**Computed substitution energy and density of states near the Fermi level for silver-doped crystals that contain nickel**

These are calculated values, not measured ones: substitution energy and density of states near the Fermi level for 14 silver-doped crystals that contain nickel, computed with PBEsol using VASP 6.6.1.

<table>
<tr><th>crystal</th><th>crystal structure</th><th>defect</th><th>substitution energy (eV)</th><th>DOS within 0.4 eV of the Fermi level (states/eV per atom)</th></tr>
<tr><td>CoNi3Si8</td><td>Pm-3m</td><td>Ag-doped, cell of 24 atoms</td><td>3.5</td><td>0.261</td></tr>
<tr><td>NiPtSi2</td><td>P4mm</td><td>Ag-doped, cell of 32 atoms</td><td>2.3</td><td>0.322</td></tr>
<tr><td>NiB</td><td>Cmcm</td><td>Ag-doped, cell of 24 atoms</td><td>3.1</td><td>0.336</td></tr>
<tr><td>GaNiPdAs</td><td>Pmn2_1</td><td>Ag-doped, cell of 32 atoms</td><td>1.4</td><td>0.351</td></tr>
<tr><td>CaZnNiP2</td><td>I-4m2</td><td>Ag-doped, cell of 25 atoms</td><td>1.1</td><td>0.388</td></tr>
<tr><td>Ni2Si</td><td>Pnma</td><td>Ag-doped, cell of 24 atoms</td><td>1.9</td><td>0.413</td></tr>
<tr><td>CoNiSn4</td><td>P4/mmm</td><td>Ag-doped, cell of 24 atoms</td><td>1.1</td><td>0.450</td></tr>
<tr><td>NiPd2PtSi2</td><td>P-4m2</td><td>Ag-doped, cell of 24 atoms</td><td>1.7</td><td>0.459</td></tr>
<tr><td>InNi</td><td>P6/mmm</td><td>Ag-doped, cell of 36 atoms</td><td>1.6</td><td>0.577</td></tr>
<tr><td>LiTlNi2</td><td>P6_3/mmc</td><td>Ag-doped, cell of 24 atoms</td><td>0.8</td><td>0.731</td></tr>
<tr><td>MnNi</td><td>CsCl type</td><td>Ag-doped, cell of 32 atoms</td><td>1.3</td><td>0.777</td></tr>
<tr><td>Fe3Ni</td><td>Fm-3m</td><td>Ag-doped, cell of 32 atoms</td><td>1.5</td><td>1.088</td></tr>
<tr><td>MnNi9Pt2</td><td>Cmmm</td><td>Ag-doped, cell of 24 atoms</td><td>1.0</td><td>1.336</td></tr>
<tr><td>NiCu</td><td>P4/mmm</td><td>Ag-doped, cell of 32 atoms</td><td>0.5</td><td>1.449</td></tr>
</table>

Ag-doped CoNi3Si8 sits at the low end with a density of states near the Fermi level of 0.261 states/eV per atom, and Ag-doped NiCu at the high end with 1.449 states/eV per atom. The substitution energy and the density of states near the Fermi level tend to move in opposite directions in this table. An exception to this is Ag-doped InNi compared with Ag-doped CaZnNiP2. Its substitution energy is higher (1.6 eV against 1.1 eV), and still its density of states near the Fermi level (0.577 states/eV per atom) is higher than that of Ag-doped CaZnNiP2 (0.388 states/eV per atom). The 4 crystals that contain silicon have a mean density of states near the Fermi level of 0.364 states/eV per atom, against 0.748 states/eV per atom for the rest. The defects are neutral, and their energies are for atoms exchanged with the pure elements.